### On the bulk modulus and Young's modulus of crystals that contain indium

We calculated the bulk modulus and Young's modulus of 18 crystals that contain indium with PET-OMat-S+D3(BJ), using UPET, and the results are given below. The mean atomic mass came from the formula, not from the calculations.

```json
[
  {"crystal": "Sc5GaInN7", "structure": "Cm", "mean atomic mass (u)": 36.2, "bulk modulus (GPa)": 200, "Young's modulus (GPa)": 310.25},
  {"crystal": "Sc4InN5", "structure": "I4/mmm", "mean atomic mass (u)": 36.5, "bulk modulus (GPa)": 196, "Young's modulus (GPa)": 336.30},
  {"crystal": "Sc3In2N5", "structure": "C2/m", "mean atomic mass (u)": 43.5, "bulk modulus (GPa)": 187, "Young's modulus (GPa)": 295.64},
  {"crystal": "YSc2In3N6", "structure": "Cm", "mean atomic mass (u)": 50.6, "bulk modulus (GPa)": 178, "Young's modulus (GPa)": 266.23},
  {"crystal": "AlGa3In2N6", "structure": "P31m", "mean atomic mass (u)": 45.8, "bulk modulus (GPa)": 159, "Young's modulus (GPa)": 220.99},
  {"crystal": "Ti2InNi2P", "structure": "R3m", "mean atomic mass (u)": 59.8, "bulk modulus (GPa)": 143, "Young's modulus (GPa)": 170.95},
  {"crystal": "ScInCu2O4", "structure": "R-3m", "mean atomic mass (u)": 43.9, "bulk modulus (GPa)": 134, "Young's modulus (GPa)": 106.16},
  {"crystal": "Y2VInO7", "structure": "Cm", "mean atomic mass (u)": 41.4, "bulk modulus (GPa)": 99, "Young's modulus (GPa)": 73.99},
  {"crystal": "Al4In8SbAsP10", "structure": "Cm", "mean atomic mass (u)": 63.9, "bulk modulus (GPa)": 67, "Young's modulus (GPa)": 85.48},
  {"crystal": "Al7InSb4As2P2", "structure": "Cm", "mean atomic mass (u)": 62.7, "bulk modulus (GPa)": 63, "Young's modulus (GPa)": 82.11},
  {"crystal": "Ga2In2SbP3", "structure": "Cmm2", "mean atomic mass (u)": 73.0, "bulk modulus (GPa)": 63, "Young's modulus (GPa)": 81.71},
  {"crystal": "AlIn4Sb2P3", "structure": "Cm", "mean atomic mass (u)": 82.3, "bulk modulus (GPa)": 55, "Young's modulus (GPa)": 68.95},
  {"crystal": "In2AgAsTe2", "structure": "I-4m2", "mean atomic mass (u)": 111.3, "bulk modulus (GPa)": 46, "Young's modulus (GPa)": 42.28},
  {"crystal": "InBiS3", "structure": "Cm", "mean atomic mass (u)": 84.0, "bulk modulus (GPa)": 38, "Young's modulus (GPa)": 51.02},
  {"crystal": "In6Te4Se3S2", "structure": "Cm", "mean atomic mass (u)": 100.0, "bulk modulus (GPa)": 32, "Young's modulus (GPa)": 34.32},
  {"crystal": "GaInSeS", "structure": "Cm", "mean atomic mass (u)": 73.9, "bulk modulus (GPa)": 29, "Young's modulus (GPa)": 40.77},
  {"crystal": "In4Te3S3", "structure": "Cm", "mean atomic mass (u)": 93.8, "bulk modulus (GPa)": 28, "Young's modulus (GPa)": 31.55},
  {"crystal": "In8Se5S3", "structure": "Cm", "mean atomic mass (u)": 88.1, "bulk modulus (GPa)": 28, "Young's modulus (GPa)": 38.11}
]
```

On the whole, the bulk modulus rose with the Young's modulus, though not in every case. A counterexample was Al7InSb4As2P2 compared with Y2VInO7. Its Young's modulus of 82.11 GPa exceeded the 73.99 GPa of Y2VInO7, but its bulk modulus of 63 GPa was lower than the 99 GPa of Y2VInO7. Across the table, the 5 crystals that contain nitrogen had a mean bulk modulus of 184 GPa, and the others one of 63 GPa.